The table below lists the gap between filled and empty levels and substitution energy of 10 point defects in crystals that contain lithium, all of which were calculated with PBE in CP2K.

| crystal | crystal structure | defect | gap between filled and empty levels (eV) | substitution energy (eV) |
|---|---|---|---|---|
| LiGaS2 | P-3m1 | Br-doped, cell of 36 atoms | 0.00 | 0.22 |
| Li2TaNbS6 | Pmc2_1 | Hf-doped, cell of 40 atoms | 0.00 | -0.50 |
| LiSnCl3 | R3c | Hg-doped, cell of 30 atoms | 0.00 | 3.73 |
| Li4Br3Cl | Pm-3m | O-doped, cell of 32 atoms | 0.00 | 1.78 |
| Li3BrCl2 | P3m1 | Se-doped, cell of 48 atoms | 0.00 | 2.85 |
| LiP5 | Pna2_1 | Ge-doped, cell of 24 atoms | 0.18 | 1.00 |
| Li2MoSiTe6 | Cm | Se-doped, cell of 30 atoms | 0.22 | -0.66 |
| Cs2LiCl3 | Cmcm | Se-doped, cell of 24 atoms | 0.36 | 3.19 |
| Li2TaNbO6 | Amm2 | Bi-doped, cell of 40 atoms | 1.33 | 9.11 |
| NaLiNb2O6 | R3 | Ta-doped, cell of 40 atoms | 3.19 | -1.19 |

Taking the mean gap between filled and empty levels separately, we obtain 1.51 eV for the 3 crystals that contain niobium and 0.11 eV for all others. The substitution energy and the gap between filled and empty levels do not appear to be connected in any clear way for these crystals.